### A table of mean nearest-neighbour distance and formation energy for crystals that contain rhodium

We calculated the mean nearest-neighbour distance and formation energy of 15 crystals that contain rhodium with PBEsol in the unnamed plane-wave code, and the results are listed below.

```
crystal                mean nearest-neighbour distance (Å)  formation energy (eV/atom)
ThRh2Si2 (I4/mmm)                                   2.5563                     -1.1399
Th3AlGa2Rh3 (Amm2)                                  2.7631                     -0.8998
Th3Al2GaRh3 (Amm2)                                  2.7668                     -0.8928
Al2NiRh (Heusler)                                   2.5369                     -0.8266
Al3Ni2Rh (P-3m1)                                    2.5034                     -0.7728
Al2CuRh (P4/mmm)                                    2.5661                     -0.6560
Al6RhIr (P-6m2)                                     2.6622                     -0.5011
MgRh (CsCl type)                                    2.6698                     -0.3806
Al10Cu3PtRh (Pm)                                    2.5082                     -0.2863
Nb3V3CoRh (R3)                                      2.4771                     -0.1804
Mg2FeNi4RhC2 (I4/mmm)                               2.0450                     -0.1742
Rh8Mo (I4/mmm)                                      2.6497                     -0.1330
Ag3Rh3Sb2 (P4mm)                                    2.7592                     -0.0602
In3Rh (Cu3Au type)                                  3.0166                      0.0376
Pt6RhIr (P-6m2)                                     2.7083                      0.0990
```

No crystal here goes above the mean nearest-neighbour distance of In3Rh, which is 3.0166 Å, or below that of Mg2FeNi4RhC2, which is 2.0450 Å. In this table, the formation energy and the mean nearest-neighbour distance show no clear relation to each other.